Below are 14 films with (311) faces. For each, the table gives density of states near the Fermi level, surface energy and mean nearest-neighbour distance, calculated with PBEsol in the unnamed plane-wave code.

```
crystal     crystal structure    film  DOS within 0.2 eV of the Fermi level (states/eV per atom)  surface energy (J/m²)  mean nearest-neighbour distance (Å)
ThB6(311)               Pm-3m   6.2 Å                                                       0.31                  2.448                                1.811
Ni3Si(311)         Cu3Au type   5.2 Å                                                       0.88                  2.642                                2.308
MnNi3(311)         Cu3Au type   4.2 Å                                                       1.25                  2.766                                2.338
Co3Rh(311)         Cu3Au type   4.3 Å                                                       1.26                  2.724                                2.358
Ni3Ge(311)         Cu3Au type   5.3 Å                                                       1.04                  2.357                                2.374
FeNi3(311)         Cu3Au type   6.3 Å                                                       1.06                  2.845                                2.375
AlNi3(311)         Cu3Au type   6.4 Å                                                       1.07                  2.655                                2.398
Al2Pt(311)       antifluorite   3.6 Å                                                       0.68                  1.835                                2.412
GaFe3(311)         Cu3Au type   6.5 Å                                                       0.89                  2.546                                2.428
Cu(311)                   fcc  14.0 Å                                                       0.32                  1.947                                2.479
VIr3(311)          Cu3Au type   6.9 Å                                                       1.08                  3.608                                2.526
Rh(311)                   fcc   9.1 Å                                                       1.49                  2.876                                2.597
CuAu3(311)         Cu3Au type   7.2 Å                                                       0.28                  1.309                                2.626
InPt3(311)         Cu3Au type   6.0 Å                                                       0.87                  1.887                                2.693
```

As a rule, a higher surface energy goes with a higher density of states near the Fermi level. Some crystals may not follow it. One exception is ThB6(311) compared with InPt3(311). The surface energy of ThB6(311) is higher (2.448 J/m² against 1.887 J/m²). Its density of states near the Fermi level, 0.31 states/eV per atom, is still lower than the 0.87 states/eV per atom of InPt3(311). Another case goes against the trend. Compare Ni3Si(311) with Ni3Ge(311). For surface energy, Ni3Si(311) leads with 2.642 J/m², while Ni3Ge(311) has 2.357 J/m². For density of states near the Fermi level, the order does not follow: Ni3Si(311) has 0.88 states/eV per atom, Ni3Ge(311) has 1.04 states/eV per atom, so the value for Ni3Si(311) is lower. The highest density of states near the Fermi level belongs to Rh(311) (1.49 states/eV per atom). The lowest density of states near the Fermi level belongs to CuAu3(311) (0.28 states/eV per atom).